For 6 crystals that contain arsenic, the table gives the mean nearest-neighbour distance, formation energy, density and density of states near the Fermi level as calculated with PBEsol in VASP.

| crystal | mean nearest-neighbour distance (Å) | formation energy (eV/atom) | density (g/cm³) | DOS within 0.2 eV of the Fermi level (states/eV per atom) |
|---|---|---|---|---|
| Cd3BiAs (Cmme) | 2.768 | 0.140 | 7.52 | 0.3 |
| AlGa4As3N2 (R3m) | 2.169 | −0.212 | 5.26 | 0.1 |
| AlPd2Ir2As (P4mm) | 2.420 | −0.317 | 12.60 | 0.5 |
| TaMo3As4 (P-6m2) | 2.549 | −0.358 | 9.87 | 0.4 |
| LaFe2AsN (Cmcm) | 2.060 | −0.829 | 8.07 | 0.6 |
| Y3AsSe3 (R3m) | 2.882 | −1.061 | 5.93 | 0.8 |

Looking at the density of states near the Fermi level column, the highest value belongs to Y3AsSe3 (0.8 states/eV per atom) and the lowest to AlGa4As3N2 (0.1 states/eV per atom). A higher formation energy mostly goes with a lower density of states near the Fermi level in this table. Compare Cd3BiAs with AlGa4As3N2. The formation energy of Cd3BiAs is higher (0.140 eV/atom against −0.212 eV/atom), while its density of states near the Fermi level is higher (0.3 states/eV per atom against 0.1 states/eV per atom).